The table below holds the density, lattice parameter c and volume per atom of 6 crystals of space group P-42m that contain arsenic, obtained from PET-OMat-S+D3(BJ) calculations performed in UPET 0.3.1.

| crystal | density (g/cm³) | c (Å) | volume per atom (Å³) |
|---|---|---|---|
| Al4SbAs2P | 3.61 | 5.73 | 23.6 |
| AlGa2InAs4 | 4.97 | 5.80 | 24.2 |
| In4SbAs2P | 5.38 | 6.16 | 29.4 |
| AlGaIn2As4 | 5.08 | 5.91 | 25.6 |
| In4Sb2AsP | 5.42 | 6.28 | 30.9 |
| Al4Sb2AsP | 3.78 | 5.87 | 25.1 |

The order by lattice parameter c and the order by volume per atom coincide for every crystal in the table. The largest lattice parameter c belongs to In4Sb2AsP (6.28 Å), the smallest to Al4SbAs2P (5.73 Å).